Below you will find 8 point defects in crystals that contain arsenic. Their maximum atomic spin moment and density of states near the Fermi level were calculated with PBE, and SIESTA was the program used. Before these calculations, the crystal structures had been relaxed with PBEsol.

```
crystal      crystal structure                                                      defect  max. spin moment of an atom (μB)  DOS within 0.4 eV of the Fermi level (states/eV per atom)
AlGa5Sb3As3                 R3                                  Fe-doped, cell of 24 atoms                               3.1                                                        0.2
KMnAs                   P4/nmm                         As-on-Mn antisite, cell of 24 atoms                               3.9                                                        0.2
LiMnAs                  P4/nmm                            C interstitial, cell of 25 atoms                               3.7                                                        0.2
Ba2Mn3As2O2              I-4m2                                  Ge-doped, cell of 36 atoms                               3.9                                                        0.3
Li2Fe2AsP                 P4mm                                  Cr-doped, cell of 24 atoms                               1.6                                                        0.5
BaTi2As2O               P4/mmm                                  Mn-doped, cell of 24 atoms                               3.0                                                        0.6
V2Al3As3                   R32                                                    8.33% Mg                               1.4                                                        0.6
Co3Ni3As4P2                 Cm  Co-on-P antisite (next to 3 Co and 2 Ni), cell of 24 atoms                               1.8                                                        0.6
```

As a general pattern, the density of states near the Fermi level tends to be lower where the maximum atomic spin moment is larger. Some crystals may not follow it. Looking closely, Ge-doped Ba2Mn3As2O2 and Fe-doped AlGa5Sb3As3 do not fit the pattern. The maximum atomic spin moment is 3.9 μB for Ge-doped Ba2Mn3As2O2 and 3.1 μB for Fe-doped AlGa5Sb3As3, while the density of states near the Fermi level is 0.3 states/eV per atom for Ge-doped Ba2Mn3As2O2 and 0.2 states/eV per atom for Fe-doped AlGa5Sb3As3, so the density of states near the Fermi level of Ge-doped Ba2Mn3As2O2 is higher. Here is another way to group the data. Taking only the 3 crystals that contain manganese, the mean maximum atomic spin moment is 3.8 μB. All the others give 2.2 μB.